Density and volume per atom for crystals that contain sulfur

Calculations with CHGNet 0.3.0 in the chgnet package gave the density and volume per atom shown here. The set covers 8 crystals that contain sulfur. The mean atomic mass is not a calculated result. It follows from the formula.

\begin{tabular}{lrrr}
\hline
crystal & density (g/cm³) & volume per atom (Å³) & mean atomic mass (u) \\
\hline
Hg5TeSeS3 (R3m) & 7.4 & 29.275 & 130.6 \\
HgS (wurtzite) & 7.2 & 26.988 & 116.3 \\
Cu2ZnSnS4 (I-42m) & 4.5 & 20.380 & 54.9 \\
ZnCu2GeS4 (I-42m) & 4.3 & 19.049 & 49.2 \\
Mo6SbS8 (R-3) & 5.6 & 18.917 & 63.6 \\
Pd4S5F3 (Imm2) & 4.7 & 18.891 & 53.6 \\
NaLi4Ag3S4 (P-43m) & 3.7 & 18.563 & 41.9 \\
RuS2 (rutile) & 5.2 & 17.425 & 55.1 \\
\hline
\end{tabular}

Top of the range in density: Hg5TeSeS3, 7.4 g/cm³. Bottom: NaLi4Ag3S4, 3.7 g/cm³. A higher mean atomic mass usually goes with a higher density in this table.

Not all pairs follow the trend. Cu2ZnSnS4 has a higher mean atomic mass than Pd4S5F3 (54.9 u vs. 53.6 u). Its density is lower, though: 4.5 g/cm³ vs. 4.7 g/cm³. Density equals mean atomic mass divided by volume per atom. Cu2ZnSnS4 has heavier atoms than Pd4S5F3. But they take more room, 20.380 Å³ per atom against 18.891 Å³. So Cu2ZnSnS4 is less dense. Not every crystal here is known to be makeable. Some exist only on paper. These calculations do not settle that question.